## Calculated distance to the site's neighbours, maximum gap near the Fermi level and change in volume per atom of point defects in crystals that contain selenium

Using r2SCAN+D3(BJ) calculations run in GPAW, the distance to the site's neighbours, maximum gap near the Fermi level and change in volume per atom were determined for 8 point defects in crystals that contain selenium. The results are shown below.

| crystal | crystal structure | defect | mean distance to neighbours (Å) | max. gap near the Fermi level (eV) | change in volume (%) |
|---|---|---|---|---|---|
| ZrSn3Se8 | P-3m1 | 4.17% I | 3.0485 | 0.4 | 3.18 |
| GaSe | P-6m2 | Pb-doped, cell of 32 atoms | 2.7411 | 0.3 | 2.29 |
| MoSe2 | P6_3/mmc | 12.5% In | 2.6657 | 0.6 | 3.24 |
| HfSe2 | CdI2 type | 11.1% Ga | 2.6201 | 0.4 | −1.65 |
| Zn2Cd2TeSe3 | P3m1 | 25% Al | 2.5501 | 0.4 | −1.12 |
| SnSeS | P2_1/m | 12.5% Al | 2.5248 | 1.0 | −3.92 |
| Al4Se3S | P3m1 | Ge-doped, cell of 32 atoms | 2.4888 | 1.0 | −1.18 |
| Se | P3_121 | S-doped, cell of 27 atoms | 2.2407 | 1.1 | −0.24 |

On the whole, the distance to the site's neighbours runs against the maximum gap near the Fermi level, with crystals of larger maximum gap near the Fermi level mostly showing a smaller distance to the site's neighbours. The trend does not hold for every pair. For MoSe2 with 12.5% In the maximum gap near the Fermi level is 0.6 eV, larger than the 0.4 eV of Zn2Cd2TeSe3 with 25% Al, but the distance to the site's neighbours of MoSe2 with 12.5% In is 2.6657 Å, which is larger than the 2.5501 Å found for Zn2Cd2TeSe3 with 25% Al. The two ends of the range in maximum gap near the Fermi level are marked by S-doped Se, with 1.1 eV, and by Pb-doped GaSe, with 0.3 eV.